Crystals of space group P-6m2: minimum optical phonon frequency, density, maximum zone-centre phonon frequency without LO shift and formation energy

For a first look at crystals of space group P-6m2, the table shows the minimum optical phonon frequency, density, maximum zone-centre phonon frequency without LO shift and formation energy of 12 of them, as calculated with PET-OMat-S in UPET.

```
crystal      min. optical phonon at Γ (cm⁻¹)  density (g/cm³)  max. phonon at Γ, no LO shift (cm⁻¹)  formation energy (eV/atom)
Li6TeC                                   -95             2.43                                   559                     -0.1327
BeSiN2                                  -511             2.78                                  1015                     -0.1741
Al6CuRu                                   82             4.37                                   371                     -0.2575
CaLiPb                                    46             5.35                                   321                     -0.4730
GdYN2                                    117             6.43                                   405                     -1.6212
HfTaAl3C4                                 50             7.80                                   825                     -0.4260
TaV4N5                                   111             8.28                                   660                     -1.1859
In2Ni3Cu                                 -67             9.07                                   234                      0.0094
ZrCo6Si2Pb4                              -70            10.70                                   289                      0.1640
TaRuN2                                  -168            12.05                                   577                     -0.1499
OsBC                                    -241            12.38                                  1175                      0.8360
Ta4VN5                                    74            13.32                                   614                     -1.1720
```

Of all the crystals in the table, GdYN2 has the highest minimum optical phonon frequency, 117 cm⁻¹, and BeSiN2 has the lowest, -511 cm⁻¹. There is a tendency here: a higher minimum optical phonon frequency usually goes along with a lower formation energy. ZrCo6Si2Pb4 and BeSiN2 go against this. With -70 cm⁻¹, ZrCo6Si2Pb4 has the higher minimum optical phonon frequency (for BeSiN2 it is -511 cm⁻¹), but the formation energy of ZrCo6Si2Pb4, 0.1640 eV/atom, is higher than that of BeSiN2, -0.1741 eV/atom. If you spot a negative number among the phonon frequencies below, read it as an imaginary frequency. Imaginary frequencies mean the structure is not stable in the form shown.